**Calculated phonon-limited resistivity at 300 K, density of states near the Fermi level and electron–phonon coupling constant of crystals that contain aluminium**

Calculations with PBEsol in the unnamed code yield the phonon-limited resistivity at 300 K, density of states near the Fermi level and electron–phonon coupling constant of 21 crystals that contain aluminium, which the table collects.

```
crystal    structure  resistivity from phonons at 300 K (μΩ cm)  DOS within 0.2 eV of the Fermi level (states/eV per atom)  electron–phonon coupling λ
Ta4Al3        P6/mmm                                      58.01                                                      0.812                         0.9
Al2Ru3Mo3        R32                                      54.16                                                      0.802                         0.9
Ti2Al       P6_3/mmc                                      54.06                                                      1.127                         0.5
Y3Mg2Al        P-3m1                                      53.65                                                      0.988                         0.4
V3Al2MoN2       P3m1                                      44.42                                                      0.705                         0.5
TiAl        I4_1/amd                                      27.80                                                      0.557                         0.2
TaAlMoC        P-6m2                                      20.95                                                      0.420                         0.3
AlCuIr          P3m1                                      17.65                                                      0.434                         0.5
Ti2AlC           R3m                                      13.54                                                      0.349                         0.2
Ta2AlC           R3m                                      13.06                                                      0.335                         0.3
Al3CuAg         P3m1                                      11.95                                                      0.288                         0.4
AlCo2Ge2       P-3m1                                      11.72                                                      0.367                         0.2
Al2CuPt         P3m1                                       8.38                                                      0.350                         0.3
Al3Ni2Ag      P4/mmm                                       7.07                                                      0.318                         0.3
Al7Cu          Fm-3m                                       6.62                                                      0.313                         0.4
Al3NiAg         P3m1                                       6.29                                                      0.197                         0.2
Al3Pt2         P-3m1                                       6.17                                                      0.173                         0.2
Al7Cu           Cmmm                                       5.74                                                      0.344                         0.4
Al2Cu         I4/mcm                                       5.11                                                      0.338                         0.4
Al3Cu         I4/mmm                                       4.80                                                      0.345                         0.4
AlCu3       P6_3/mmc                                       4.28                                                      0.304                         0.3
```

As a tendency, the density of states near the Fermi level is higher in those crystals whose phonon-limited resistivity at 300 K is higher. The tendency does not hold for Al3CuAg and Al3Cu. Although Al3CuAg has a higher phonon-limited resistivity at 300 K (11.95 μΩ cm, compared with 4.80 μΩ cm), its density of states near the Fermi level is lower: 0.288 states/eV per atom against 0.345 states/eV per atom. Of the crystals in the table, Ti2Al has the highest density of states near the Fermi level, 1.127 states/eV per atom, and Al3Pt2 the lowest density of states near the Fermi level, 0.173 states/eV per atom.